The table lists 15 films with (11-20) faces with their ionisation energy, electron affinity and band gap. I calculated all values with PBE in VASP 6.6.1.

```
crystal	crystal structure	film	ionisation energy (eV)	electron affinity (eV)	band gap (eV)
GaAl3N4(11-20)	P3m1	7.9 Å	5.6	3.326	2.311
Si3Sn(11-20)	P3m1	8.1 Å, H-capped	4.8	3.272	1.506
Li2TaSbO6(11-20)	R-3	10.4 Å	7.1	4.872	2.231
ScGaO3(11-20)	R3c	7.8 Å	6.8	4.083	2.694
CaCuP(11-20)	P6_3/mmc	6.1 Å	4.1	3.632	0.504
SiGe(11-20)	P-3m1	7.9 Å, H-capped	4.8	3.341	1.428
YScAlN3(11-20)	P3m1	4.8 Å	3.5	2.787	0.675
LaAlO3(11-20)	R-3c	5.4 Å	5.7	2.121	3.554
Y2ScAlN4(11-20)	R-3m	4.9 Å	3.2	2.797	0.378
AlN(11-20)	P6_3/mmc	5.0 Å	5.1	3.131	1.959
Ga2CS(11-20)	R3m	5.3 Å	4.9	4.418	0.496
Al2SbAs(11-20)	R3m	8.5 Å	5.1	4.133	0.922
Zn5SeS4(11-20)	R3m	5.8 Å	6.0	3.651	2.306
Al2In3As2P3(11-20)	R3m	4.1 Å	5.5	3.612	1.895
TlBiSe2(11-20)	R-3m	8.6 Å	4.7	3.523	1.177
```

Li2TaSbO6(11-20) has the highest ionisation energy here (7.1 eV), while Y2ScAlN4(11-20) has the lowest (3.2 eV). As a rule, the ionisation energy is higher where the band gap is larger, with some exceptions. I note an exception in Si3Sn(11-20) and Al2SbAs(11-20). The band gap is 1.506 eV for Si3Sn(11-20) and 0.922 eV for Al2SbAs(11-20), and the ionisation energy is 4.8 eV and 5.1 eV, so the ionisation energy of Si3Sn(11-20) is lower. Averaged over the 3 crystals that contain oxygen, the ionisation energy is 6.5 eV, against 4.8 eV for the rest.